For 6 crystals of space group Cm that contain arsenic, the table gives the heat capacity at 300 K, shear modulus and linear thermal expansion coefficient at 300 K as calculated with PET-OMAD-S in UPET 0.3.1.

| crystal | isobaric heat capacity at 300 K (J/(K·mol of atoms)) | shear modulus (GPa) | linear thermal expansion at 300 K (×10⁻⁶/K) |
|---|---|---|---|
| Ba2Mg4Bi3As | 24.44 | 21.62 | 15.67 |
| Mg6SbAs3 | 24.16 | 18.47 | 21.75 |
| Ba2Mg4SbAs3 | 24.08 | 29.44 | 14.60 |
| NbAsP | 22.68 | 81.38 | 6.63 |
| Al2GaAs2P | 22.13 | 37.77 | 3.67 |
| B6Sb5As | 18.74 | 71.55 | 4.43 |

For the shear modulus, the extremes are NbAsP at 81.38 GPa and Mg6SbAs3 at 18.47 GPa. On the whole, the shear modulus is lower where the heat capacity at 300 K is higher. Against this tendency, Ba2Mg4Bi3As has a higher heat capacity at 300 K than Mg6SbAs3 (24.44 J/(K·mol of atoms) against 24.16 J/(K·mol of atoms)) and still a higher shear modulus (21.62 GPa against 18.47 GPa).